The table collects calculated density and mean nearest-neighbour distance for 7 crystals that contain cobalt. The method was PET-OMat-S, and the program UPET. The mean atomic mass needs no calculation of this kind, since it follows from the formula alone.

```
crystal,density (g/cm³),mean nearest-neighbour distance (Å),mean atomic mass (u)
TaCo (CsCl type),13.68,2.66,119.94
Co3Ni3W2 (Pmmm),12.71,2.52,90.07
Co2Pd2PtSi5 (P4mm),8.57,2.52,66.62
Al3CoAu (P3m1),7.22,2.49,67.37
TiAl2CoNi2 (Amm2),6.09,2.44,46.36
Co2SiGe (Pmc2_1),7.25,2.31,54.65
MgCo6P4 (P-6m2),6.66,2.27,45.62
```

Crystals with a higher mean atomic mass mostly have a higher density as well. An exception is Al3CoAu: its mean atomic mass is higher than that of Co2Pd2PtSi5 (67.37 u against 66.62 u), yet its density is lower (7.22 g/cm³ against 8.57 g/cm³). Al3CoAu falls below Co2Pd2PtSi5 in density despite its heavier atoms, because its volume per atom of 15.5 Å³ exceeds that of Co2Pd2PtSi5, 12.9 Å³, and density is the ratio of mean atomic mass to volume per atom. Of all the crystals listed, TaCo has the highest density (13.68 g/cm³) and TiAl2CoNi2 the lowest (6.09 g/cm³).